**Lattice parameter c and Young's modulus in crystals of space group P4/mmm that contain tellurium, calculated values**

The table lists the lattice parameter c and Young's modulus of 8 crystals of space group P4/mmm that contain tellurium, calculated with PBEsol in SIESTA. Mean atomic masses come from the chemical formulas, not from the calculations.

```
crystal      c (Å)  mean atomic mass (u)  Young's modulus (GPa)
Cd2TeS      5.7473                 96.12                     83
InCuTe2     5.8009                108.39                     80
Ge2TeSe     5.8080                 87.96                     91
NaLi2TlTe3  5.9072                 89.15                     24
AgInTe2     5.9103                119.47                     69
MgSnTe2     6.1418                 99.55                     74
Pb2TeS      6.2403                143.51                     71
Na2LiTlTe3  6.2637                 91.44                     19
```

A larger lattice parameter c mostly goes with a lower Young's modulus. MgSnTe2 has a larger lattice parameter c than NaLi2TlTe3 (6.1418 Å against 5.9072 Å). Its Young's modulus, at 74 GPa, is nevertheless higher than the 24 GPa of NaLi2TlTe3. With almost equal lattice parameter c, 5.9072 Å for NaLi2TlTe3 and 5.9103 Å for AgInTe2, the two differ clearly in Young's modulus: 24 GPa against 69 GPa. The Young's modulus ranges from 19 GPa for Na2LiTlTe3 to 91 GPa for Ge2TeSe.